### Point defects in crystals that contain zinc compared by maximum gap near the Fermi level and distance to the site's neighbours

Below you'll find maximum gap near the Fermi level and distance to the site's neighbours for 8 point defects in crystals that contain zinc. These are calculated values (r2SCAN0, run in the unnamed plane-wave code).

\begin{tabular}{lrrrr}
\hline
crystal & crystal structure & defect & max. gap near the Fermi level (eV) & mean distance to neighbours (Å) \\
\hline
InGaZnO4 & R3m & Cr-doped, cell of 28 atoms & 4.439 & 2.037 \\
ZnGa2O4 & spinel & Cd-doped, cell of 56 atoms & 5.560 & 2.099 \\
Cu2ZnSnS4 & I-4 & Ru-doped, cell of 40 atoms & 1.836 & 2.339 \\
ZnS & P6\_3mc & Hg-doped, cell of 32 atoms & 4.048 & 2.497 \\
ZnCdSi2As4 & I-4 & Hg-doped, cell of 64 atoms & 2.636 & 2.616 \\
ZnGeAs2 & I-42d & Pb-doped, cell of 40 atoms & 1.808 & 2.642 \\
ZnCu2SiTe4 & I-42m & Hg-doped, cell of 32 atoms & 1.804 & 2.798 \\
ZnTe & P6\_422 & Hg-doped, cell of 24 atoms & 2.088 & 2.822 \\
\hline
\end{tabular}

The distance to the site's neighbours ranges from 2.037 Å for Cr-doped InGaZnO4 up to 2.822 Å for Hg-doped ZnTe. The distance to the site's neighbours and the maximum gap near the Fermi level tend to move in opposite directions here. Where the distance to the site's neighbours is larger, the maximum gap near the Fermi level is usually smaller. Hg-doped ZnCdSi2As4 and Ru-doped Cu2ZnSnS4 go against it. The distance to the site's neighbours of Hg-doped ZnCdSi2As4 is larger than that of Ru-doped Cu2ZnSnS4 (2.616 Å and 2.339 Å), but the maximum gap near the Fermi level of Hg-doped ZnCdSi2As4 is larger: 2.636 eV compared with 1.836 eV.